### Comparison of point defects in crystals that contain rhodium by calculated density of states near the Fermi level and defect formation energy

Listed below are the density of states near the Fermi level and defect formation energy of 9 point defects in crystals that contain rhodium, as calculated with PBE in CP2K.

```
crystal     crystal structure                                      defect  DOS within 0.4 eV of the Fermi level (states/eV per atom)  defect formation energy (eV)
Al4NiRhRu2               R-3m         Rh-on-Ru antisite, cell of 32 atoms                                                      0.227                         -0.65
Al4RhIr                I4/mmm                Rh vacancy, cell of 23 atoms                                                      0.394                          2.73
Al4CuRh                  I422         Al-on-Cu antisite, cell of 24 atoms                                                      0.424                          0.47
RhPb2                  I4/mcm            O interstitial, cell of 25 atoms                                                      0.545                         -0.44
RhIr3O8                  P2/m  Ir vacancy (site 1 of 2), cell of 23 atoms                                                      0.564                          3.46
Rh3Mo                P6_3/mmc                Rh vacancy, cell of 23 atoms                                                      0.842                          2.02
Nb3Rh                   Pm-3n         Rh-on-Nb antisite, cell of 32 atoms                                                      0.942                         -0.56
Rh6GePb                 P-6m2  Rh vacancy (site 2 of 2), cell of 23 atoms                                                      1.032                          0.52
AlRhRu                   I4mm         Rh-on-Ru antisite, cell of 27 atoms                                                      1.190                         -0.67
```

No clear relation between density of states near the Fermi level and defect formation energy is apparent in this table. The density of states near the Fermi level is highest for the Rh-on-Ru antisite in AlRhRu (1.190 states/eV per atom) and lowest for the Rh-on-Ru antisite in Al4NiRhRu2 (0.227 states/eV per atom). The defect energies are stated for neutral defects, with atoms exchanged with the pure elements.